### Data on crystals of space group R3m: band gaps

The following data cover 9 crystals of space group R3m. Their band gaps were calculated with WC, using Quantum ESPRESSO. Each structure had first been relaxed with PBEsol. The mean atomic mass requires no calculation, being determined by the formula.

| crystal | mean atomic mass (u) | band gap (eV) |
|---|---|---|
| In2SbN | 91 | 0.0 |
| Si3Ge2Sn3 | 73 | 0.0 |
| Be3Hg2SeS4 | 64 | 0.0 |
| HfSiC2 | 58 | 1.2 |
| Ga3InP4 | 56 | 1.0 |
| ZrSiC2 | 36 | 0.9 |
| Sc3AlInN5 | 35 | 0.6 |
| NaAsCO | 31 | 2.9 |
| TiSiC2 | 25 | 1.2 |

The band gap follows no single direction through the series TiSiC2 1.2 eV, ZrSiC2 0.9 eV, HfSiC2 1.2 eV. On the whole, a larger band gap goes with a lower mean atomic mass.

HfSiC2 is an exception: its band gap is larger than that of Sc3AlInN5 (1.2 eV against 0.6 eV), yet its mean atomic mass is higher (58 u against 35 u). For the 4 crystals that contain carbon, the band gap averages 1.6 eV. The remaining entries average 0.3 eV.